The table below lists the volume per atom, maximum zone-centre phonon frequency without LO shift and minimum optical phonon frequency of 9 crystals of three elements, calculated with PBE in VASP.

```
crystal   structure  volume per atom (Å³)  max. phonon at Γ, no LO shift (cm⁻¹)  min. optical phonon at Γ (cm⁻¹)
AlInSe3         R32                  23.8                                 276.0                            56.21
ScTaMo2        P2/m                  17.5                                 264.5                           116.86
YHO2         Pmn2_1                  11.7                                2935.4                           114.12
Ga3InSb4        R3m                  31.7                                 203.5                            30.75
GeSnSe2        R-3m                  25.2                                 149.8                           −64.54
NaTlCl2        R-3m                  28.5                                 161.3                            52.77
LiBSe2          R3m                  18.5                                 762.4                            65.28
CdSiO3         R-3c                   9.5                                 771.0                           102.92
ZnCd3Se4       P3m1                  28.3                                 208.9                            26.50
```

At the top of the minimum optical phonon frequency range sits ScTaMo2 with 116.86 cm⁻¹. At the bottom is GeSnSe2 with −64.54 cm⁻¹. Where volume per atom is larger, minimum optical phonon frequency is usually lower. One exception: ScTaMo2 has the larger volume per atom (17.5 Å³ against 9.5 Å³ for CdSiO3), yet its minimum optical phonon frequency (116.86 cm⁻¹) is higher than that of CdSiO3 (102.92 cm⁻¹). Splitting the table, the 4 crystals that contain selenium average 20.86 cm⁻¹ in minimum optical phonon frequency, while the remaining ones average 83.48 cm⁻¹. Negative entries in the phonon frequency table denote imaginary frequencies. Any such entry means the structure is not stable in this form.